This table gives Debye temperature and bulk modulus for 9 crystals of space group I4/mmm. They were computed in VASP at the PBE level.

```
crystal,elastic Debye temperature (K),bulk modulus (GPa)
Sr3Ca5,171.91,14.7
Cs5Ca2As3,153.85,17.4
K5Sr2P3,232.02,19.8
Cs2CdF4,196.86,31.5
Pb3SeS2,211.32,50.4
BaZn2B2,308.08,62.4
Sc2TeO2,376.49,89.5
Fe2Ni,364.97,161.4
HfTi2CN2,710.50,256.7
```

The highest Debye temperature in the table belongs to HfTi2CN2, at 710.50 K, and the lowest to Cs5Ca2As3, at 153.85 K. A higher bulk modulus is, as a rule, accompanied by a higher Debye temperature. Cs5Ca2As3 and Sr3Ca5 go against this tendency. The bulk modulus of Cs5Ca2As3 is higher (17.4 GPa against 14.7 GPa), yet its Debye temperature is lower: 153.85 K against 171.91 K.